## Density and mean nearest-neighbour distance of crystals of the CsCl type

Listed here are 11 crystals of the CsCl type with their density and mean nearest-neighbour distance. The values come from calculations with AM05, run in VASP 6.6.1. The column of mean atomic masses is taken from the formulas and not from the calculations.

| crystal | mean atomic mass (u) | density (g/cm³) | mean nearest-neighbour distance (Å) |
|---|---|---|---|
| CrSi | 40.0 | 5.8 | 2.4580 |
| LiAg | 57.4 | 6.3 | 2.6977 |
| AlCo | 43.0 | 6.3 | 2.4439 |
| TiNi | 53.3 | 6.8 | 2.5703 |
| AlRh | 64.9 | 8.2 | 2.5717 |
| ZnCu | 64.5 | 8.7 | 2.5228 |
| CdCu | 88.0 | 9.5 | 2.7179 |
| RuGe | 86.8 | 10.7 | 2.5960 |
| CuRu | 82.3 | 11.1 | 2.5209 |
| TiAu | 122.4 | 12.3 | 2.7830 |
| AlIr | 109.6 | 13.7 | 2.5863 |

- The mean nearest-neighbour distance and the mean atomic mass mostly rise together in this table.
- Against the trend, LiAg combines a larger mean nearest-neighbour distance than CuRu (2.6977 Å versus 2.5209 Å) with a lower mean atomic mass (57.4 u versus 82.3 u).
- In this set the mean nearest-neighbour distance is largest for TiAu (2.7830 Å) and smallest for AlCo (2.4439 Å).
- Replacing one element by the next in its group raises the mean nearest-neighbour distance at each step: AlCo 2.4439 Å, AlRh 2.5717 Å, AlIr 2.5863 Å.